For 13 crystals that contain iodine, the band gaps were calculated with PBEsol, using Quantum ESPRESSO, and are given below. The mean atomic mass was obtained from the formula of each crystal, not from the calculations.

<table>
<tr><th>crystal</th><th>structure</th><th>mean atomic mass (u)</th><th>band gap (eV)</th></tr>
<tr><td>Li4H8I2BrClO4</td><td>Pm</td><td>23.45</td><td>4.003</td></tr>
<tr><td>CsRbIBr</td><td>I4/mmm</td><td>106.30</td><td>3.499</td></tr>
<tr><td>K2IBrO6</td><td>R3m</td><td>38.10</td><td>2.760</td></tr>
<tr><td>PbICl</td><td>half-Heusler</td><td>123.18</td><td>2.336</td></tr>
<tr><td>Ca2BiI</td><td>P3m1</td><td>104.01</td><td>1.445</td></tr>
<tr><td>YBi2IO4</td><td>P4/mmm</td><td>87.22</td><td>1.404</td></tr>
<tr><td>RbKPtI6</td><td>F-43m</td><td>120.12</td><td>0.197</td></tr>
<tr><td>Li2Al2P2IBr</td><td>P3m1</td><td>42.07</td><td>0.000</td></tr>
<tr><td>FeBiI</td><td>Pmn2_1</td><td>130.58</td><td>0.000</td></tr>
<tr><td>MgInTe2I</td><td>P2/m</td><td>104.25</td><td>0.000</td></tr>
<tr><td>NaSr2SiI</td><td>P4mm</td><td>70.64</td><td>0.000</td></tr>
<tr><td>BaZrPI</td><td>R3m</td><td>96.61</td><td>0.000</td></tr>
<tr><td>Sb4P3I3</td><td>Pm</td><td>96.07</td><td>0.000</td></tr>
</table>

Within this table, no clear connection was found between the band gap of a crystal and its mean atomic mass. The 3 crystals that contain oxygen had a mean band gap of 2.722 eV, the others one of 0.748 eV.